# Volume per atom, formation energy and density for a set of crystals that contain bismuth

Below are the volume per atom, formation energy and density for 9 crystals that contain bismuth, calculated with PET-MAD-S 1.6 as implemented in UPET. The mean atomic mass column comes straight from the chemical formula rather than from the calculations.

```
crystal              volume per atom (Å³)  formation energy (eV/atom)  mean atomic mass (u)  density (g/cm³)
InAu2Bi (P-6m2)                      23.9                     -0.1250                   179            12.46
Cd2Sn2Bi3Sb (C2)                     37.3                      0.0054                   151             6.73
PdBiTe (P2_13)                       25.4                     -0.3672                   148             9.65
LiBi (NiAs type)                     23.1                     -0.2105                   108             7.76
AlGa2InBiSbAs2 (Pm)                  27.9                     -0.2745                    95             5.67
LiCu4Bi2P (P4/mmm)                   21.1                      0.0216                    89             6.99
CaZn2BiP (Pmmm)                      23.4                     -0.4633                    82             5.84
Rb2NaBiF6 (P4/mmm)                   18.8                     -2.8003                    52             4.55
K2CuBiF6 (P4/mmm)                    17.9                     -2.3936                    46             4.32
```

On the whole, a higher mean atomic mass goes along with a larger volume per atom in this set. The trend breaks for InAu2Bi relative to AlGa2InBiSbAs2, where a higher mean atomic mass (179 u rather than 95 u) comes with a volume per atom that is smaller, namely 23.9 Å³ rather than 27.9 Å³. Of all the entries, Cd2Sn2Bi3Sb shows the largest volume per atom (37.3 Å³) and K2CuBiF6 the smallest (17.9 Å³).